The 19 films with (110) faces in the table below are compared by their density of states near the Fermi level, surface energy and work function, which were computed with VASP at the PBEsol level.

```
crystal         crystal structure    film  DOS within 0.2 eV of the Fermi level (states/eV per atom)  surface energy (J/m²)  work function (eV)
VAu4(110)                    I4/m   9.0 Å                                                       0.91                  1.431                4.99
ZnCo2Ge(110)              Heusler   8.0 Å                                                       0.82                  1.638                4.96
FeCo(110)               CsCl type  11.9 Å                                                       0.68                  2.620                4.96
Ni2Mo(110)                   Immm   4.2 Å                                                       0.98                  2.462                4.91
Al2NiPt(110)               P4/mmm  10.5 Å                                                       0.41                  1.462                4.85
Al2NiAgRu(110)               I4mm   6.3 Å                                                       0.53                  1.916                4.73
W6Mo(110)                    C2/m   4.3 Å                                                       0.97                  3.628                4.65
V2RuMo(110)               Heusler   4.2 Å                                                       1.05                  2.955                4.59
Co2C(110)                    Pnnm  12.2 Å                                                       1.19                  2.634                4.49
Mn2ZnAl(110)               P4/mmm   5.8 Å                                                       0.81                  2.037                4.37
TiVC2(110)                 P4/mmm  12.6 Å                                                       0.35                  1.530                4.19
MgAu(110)               CsCl type  16.1 Å                                                       0.32                  0.960                4.15
ScZrGa2(110)                 Pmmm   9.6 Å                                                       0.89                  1.433                3.98
Li2GaPt(110)                F-43m   8.5 Å                                                       0.38                  1.072                3.91
TiSiGe(110)                  F222   4.2 Å                                                       0.51                  1.938                3.83
ZrVC2(110)                 P4/mmm   6.7 Å                                                       0.36                  1.226                3.44
BaGe2(110)               I4_1/amd   6.7 Å                                                       0.32                  0.584                3.18
LaO(110)                rock salt  10.8 Å                                                       0.59                  1.461                2.69
LuH2(110)                fluorite   7.0 Å                                                       0.24                  1.405                2.03
```

The two ends of the range of surface energy are W6Mo(110), with the highest surface energy of 3.628 J/m², and BaGe2(110), with the lowest surface energy of 0.584 J/m². In most cases, the crystals with a higher density of states near the Fermi level are also the ones whose surface energy is higher, so the two properties tend to rise together. Not all crystals fit this pattern, as the case of VAu4(110) and TiSiGe(110) shows: the density of states near the Fermi level of VAu4(110) is higher (0.91 states/eV per atom against 0.51 states/eV per atom), while its surface energy is lower (1.431 J/m² against 1.938 J/m²). If the table is split into the 3 crystals that contain molybdenum and the others, the mean surface energy is 3.015 J/m² for the first group and 1.584 J/m² for the second.